The table lists 7 crystals that contain molybdenum with their Poisson's ratio and volume per atom. All values were calculated with PBEsol in the unnamed plane-wave code.

```
crystal,structure,Poisson's ratio,volume per atom (Å³)
NbRuMo2,P4/mmm,0.34,15.337
Ta2MoC3,P-3m1,0.25,10.680
MoO3,ReO3 type,0.28,13.593
VW2MoC4,Pmm2,0.24,9.960
CrRe2MoO12,I4/mmm,0.28,12.837
TaW2MoC4,Pmm2,0.24,10.492
RhIrWMo,Pmmm,0.26,14.485
```

As a tendency, the Poisson's ratio is higher in crystals whose volume per atom is larger. An exception to the trend: RhIrWMo has a larger volume per atom than CrRe2MoO12 (14.485 Å³ against 12.837 Å³), but a lower Poisson's ratio (0.26 against 0.28). At the top of the range in volume per atom is NbRuMo2, with 15.337 Å³. At the bottom is VW2MoC4, with 9.960 Å³.

Calculations of this kind do not tell us whether each crystal can be made. Some of them exist only on paper.